Crystals of space group Cmcm: calculated Young's modulus and maximum zone-centre phonon frequency without LO shift

This table holds calculated values, not measured ones: the Young's modulus and maximum zone-centre phonon frequency without LO shift of 16 crystals of space group Cmcm, obtained with PBEsol in VASP 6.6.1.

```json
[
  {"crystal": "NbB", "Young's modulus (GPa)": 508.5, "max. phonon at Γ, no LO shift (cm⁻¹)": 623.8},
  {"crystal": "AlWB", "Young's modulus (GPa)": 381.3, "max. phonon at Γ, no LO shift (cm⁻¹)": 750.2},
  {"crystal": "Ni2W", "Young's modulus (GPa)": 281.0, "max. phonon at Γ, no LO shift (cm⁻¹)": 277.1},
  {"crystal": "Al2Co", "Young's modulus (GPa)": 159.9, "max. phonon at Γ, no LO shift (cm⁻¹)": 464.0},
  {"crystal": "MgZnHF3", "Young's modulus (GPa)": 101.2, "max. phonon at Γ, no LO shift (cm⁻¹)": 1674.3},
  {"crystal": "Ge", "Young's modulus (GPa)": 93.4, "max. phonon at Γ, no LO shift (cm⁻¹)": 304.2},
  {"crystal": "MgTeO4", "Young's modulus (GPa)": 81.9, "max. phonon at Γ, no LO shift (cm⁻¹)": 833.5},
  {"crystal": "Ag2SiO3", "Young's modulus (GPa)": 62.0, "max. phonon at Γ, no LO shift (cm⁻¹)": 1076.8},
  {"crystal": "CaSn", "Young's modulus (GPa)": 60.7, "max. phonon at Γ, no LO shift (cm⁻¹)": 183.3},
  {"crystal": "SrSn", "Young's modulus (GPa)": 56.3, "max. phonon at Γ, no LO shift (cm⁻¹)": 151.3},
  {"crystal": "BaSn", "Young's modulus (GPa)": 42.0, "max. phonon at Γ, no LO shift (cm⁻¹)": 144.5},
  {"crystal": "K2AgP", "Young's modulus (GPa)": 32.8, "max. phonon at Γ, no LO shift (cm⁻¹)": 302.1},
  {"crystal": "K2AuP", "Young's modulus (GPa)": 30.1, "max. phonon at Γ, no LO shift (cm⁻¹)": 321.2},
  {"crystal": "InBr", "Young's modulus (GPa)": 25.7, "max. phonon at Γ, no LO shift (cm⁻¹)": 99.8},
  {"crystal": "InCl", "Young's modulus (GPa)": 22.4, "max. phonon at Γ, no LO shift (cm⁻¹)": 131.8},
  {"crystal": "K2AuBi", "Young's modulus (GPa)": 19.8, "max. phonon at Γ, no LO shift (cm⁻¹)": 154.9}
]
```

As a tendency, the Young's modulus and the maximum zone-centre phonon frequency without LO shift rise together in this table. The tendency does not hold for Ni2W and Ag2SiO3. The Young's modulus of Ni2W is 281.0 GPa and that of Ag2SiO3 is 62.0 GPa, but the maximum zone-centre phonon frequency without LO shift of Ni2W, 277.1 cm⁻¹, is lower than the 1076.8 cm⁻¹ of Ag2SiO3. The series CaSn 60.7 GPa, SrSn 56.3 GPa, BaSn 42.0 GPa differs in a single element, taken from successive rows of one group, and the Young's modulus shrinks from each member to the next.